### Density and lattice parameter a of crystals with the hcp structure

The table below lists the density and lattice parameter a of 10 crystals with the hcp structure. All values were calculated with PBE in the unnamed code.

```
crystal	density (g/cm³)	a (Å)
Pt	20.6	2.761
Au	18.2	2.930
Ru	12.2	2.720
Rh	12.1	2.725
Pd	11.5	2.767
Bi	10.9	3.486
Fe	9.1	2.460
Ni	8.9	2.486
Cu	8.8	2.568
In	6.9	3.446
```

It is natural to ask whether the lattice parameter a and the density are linked. For the crystals in this table, there is no clear sign that they are. Among these crystals, the lattice parameter a is largest for Bi, where it reaches 3.486 Å. It is smallest for Fe, at 2.460 Å.

With PBE, calculated volumes are usually a little larger than measured ones. The densities are therefore slightly too low.